Computed band gap, ionisation energy and electron affinity of selected films with (010) faces

For each of 9 films with (010) faces, the table lists the band gap, ionisation energy and electron affinity. These are computed values, obtained with revPBE+D3(BJ) as implemented in VASP 6.6.1. Before these calculations, all structures were relaxed with PBEsol.

```
crystal        crystal structure                     film  band gap (eV)  ionisation energy (eV)  electron affinity (eV)
In3Sb2P(010)                Imm2                   20.1 Å           0.30                    4.44                   4.141
LiAsSe2(010)                  Cc                   10.8 Å           0.82                    5.06                   4.233
ZnCd3Te4(010)                 Cm                   11.3 Å           1.72                    5.21                   3.487
Al5As3P2(010)                 Cm                    4.0 Å           2.06                    5.69                   3.639
Sr2Cl3F(010)                   –   13 Å, F at the surface           5.09                    6.34                   1.250
Sr2ICl3(010)                   –   13 Å, I at the surface           4.14                    6.58                   2.442
Sr2BrCl3(010)                  –  13 Å, Br at the surface           4.80                    7.09                   2.290
CaCdS2O8(010)               Amm2                   10.4 Å           3.80                    7.41                   3.615
SrCl2(010)                     –  13 Å, Cl at the surface           5.34                    7.44                   2.104
```

The largest electron affinity in the table belongs to LiAsSe2(010), at 4.233 eV. The smallest belongs to Sr2Cl3F(010), at 1.250 eV. On the whole, a larger band gap goes together with a smaller electron affinity in this table. One exception is LiAsSe2(010). Its band gap is larger than that of In3Sb2P(010) (0.82 eV against 0.30 eV), and still its electron affinity, at 4.233 eV, is larger than that of In3Sb2P(010), at 4.141 eV. The mean electron affinity is 2.022 eV for the 4 crystals that contain chlorine and 3.823 eV for all others.